The following 8 copper-doped crystals were calculated with PBE in GPAW 26.7.0. The table gives their density of states near the Fermi level and substitution energy.

```json
[
  {"crystal": "Mg3Au", "crystal structure": "P6_3/mmc", "defect": "Cu-doped, cell of 32 atoms", "DOS within 0.4 eV of the Fermi level (states/eV per atom)": 0.313, "substitution energy (eV)": 1.481},
  {"crystal": "Al6Co2Ni3Ir", "crystal structure": "I4/mmm", "defect": "Cu-doped, cell of 24 atoms", "DOS within 0.4 eV of the Fermi level (states/eV per atom)": 0.504, "substitution energy (eV)": 0.857},
  {"crystal": "AlNi", "crystal structure": "P4/mmm", "defect": "Cu-doped, −1% biaxial strain in the (001) plane, cell of 32 atoms", "DOS within 0.4 eV of the Fermi level (states/eV per atom)": 0.413, "substitution energy (eV)": 0.789},
  {"crystal": "NaAlSi", "crystal structure": "Cmme", "defect": "Cu-doped, −1% biaxial strain in the (110) plane, cell of 24 atoms", "DOS within 0.4 eV of the Fermi level (states/eV per atom)": 0.223, "substitution energy (eV)": 0.674},
  {"crystal": "LiAg2", "crystal structure": "P-3m1", "defect": "Cu-doped, cell of 27 atoms", "DOS within 0.4 eV of the Fermi level (states/eV per atom)": 0.280, "substitution energy (eV)": 0.442},
  {"crystal": "Ni2AgSn", "crystal structure": "Heusler", "defect": "Cu-doped, cell of 32 atoms", "DOS within 0.4 eV of the Fermi level (states/eV per atom)": 0.572, "substitution energy (eV)": 0.188},
  {"crystal": "KAgMo2C2", "crystal structure": "P-6m2", "defect": "Cu-doped, cell of 24 atoms", "DOS within 0.4 eV of the Fermi level (states/eV per atom)": 0.672, "substitution energy (eV)": 0.182},
  {"crystal": "AlAg6Sn", "crystal structure": "Pmm2", "defect": "Cu-doped, cell of 32 atoms", "DOS within 0.4 eV of the Fermi level (states/eV per atom)": 0.291, "substitution energy (eV)": 0.166}
]
```

No consistent trend links the substitution energy to the density of states near the Fermi level across these crystals. A mean density of states near the Fermi level of 0.496 states/eV per atom is found for the 3 crystals that contain nickel. The other crystals average 0.356 states/eV per atom. Across the table, Cu-doped KAgMo2C2 is at the top end of the density of states near the Fermi level range with 0.672 states/eV per atom, and Cu-doped NaAlSi is at the bottom end with 0.223 states/eV per atom. For the energies below, the defects are neutral and the pure elements serve as the source and sink of atoms.